Calculated maximum gap near the Fermi level, distance to the site's neighbours and change in volume per atom for iodine-doped crystals

Below are calculated values of the maximum gap near the Fermi level, distance to the site's neighbours and change in volume per atom for 8 iodine-doped crystals. The method throughout was r2SCAN, run in the unnamed plane-wave code.

```
crystal,crystal structure,defect,max. gap near the Fermi level (eV),mean distance to neighbours (Å),change in volume (%)
In2S3,R-3c,"I-doped, cell of 30 atoms",0.7,3.1480,4.6
ZnCd2S3,Imm2,"I-doped, cell of 30 atoms",1.7,2.9341,4.4
Zn3Cd3TeSe5,P3m1,"I-doped, cell of 36 atoms",0.9,2.9781,3.2
GeSe2,I-42d,"I-doped, cell of 48 atoms",1.2,2.7016,2.2
Li2Se,antifluorite,"I-doped, cell of 48 atoms",3.3,2.9045,2.0
PbSe,rock salt,"I-doped, cell of 32 atoms",0.6,3.2953,1.8
Zn2TeSe,P3m1,"I-doped, cell of 36 atoms",1.1,2.8474,1.7
HgTe,P3_221,"I-doped, +2.25% biaxial strain in the (0001) plane, cell of 24 atoms",0.5,2.9907,1.0
```

The maximum gap near the Fermi level is largest for I-doped Li2Se (3.3 eV) and smallest for I-doped HgTe (0.5 eV). There is a general tendency in the table for a larger distance to the site's neighbours to go with a smaller maximum gap near the Fermi level, although it does not hold for every pair. I-doped ZnCd2S3 goes against this: its distance to the site's neighbours is larger than that of I-doped Zn2TeSe (2.9341 Å against 2.8474 Å), yet its maximum gap near the Fermi level is larger (1.7 eV against 1.1 eV). Likewise for I-doped Li2Se and I-doped GeSe2, where I-doped Li2Se has the larger distance to the site's neighbours of the two at 2.9045 Å (against 2.7016 Å for I-doped GeSe2) but a maximum gap near the Fermi level of 3.3 eV, which is larger than the 1.2 eV found for I-doped GeSe2.